**Band gaps of crystals of space group P3m1 that contain germanium**

Below are 7 crystals of space group P3m1 that contain germanium with their band gaps. We computed them with HSE03, using VASP 6.6.1. The relaxed structures come from PBE. Mean atomic masses come from the formulas, not from the calculations.

\begin{tabular}{lrr}
\hline
crystal & mean atomic mass (u) & band gap (eV) \\
\hline
SiGe & 50.36 & 1.039 \\
MgGeN2 & 31.24 & 1.004 \\
Si5Ge7 & 54.07 & 0.991 \\
Si2Ge & 42.93 & 0.613 \\
SiGe7 & 67.06 & 0.387 \\
HfGe3Sn4 & 108.90 & 0.372 \\
Si2GeSn3 & 80.82 & 0.319 \\
\hline
\end{tabular}

The band gap and the mean atomic mass mostly run against each other: a larger band gap usually means a lower mean atomic mass. Not all crystals follow this. SiGe has a larger band gap than MgGeN2, 1.039 eV against 1.004 eV. Its mean atomic mass, 50.36 u, is still higher than the 31.24 u of MgGeN2. In band gap, Si2GeSn3 sits at the bottom with 0.319 eV. SiGe sits at the top with 1.039 eV.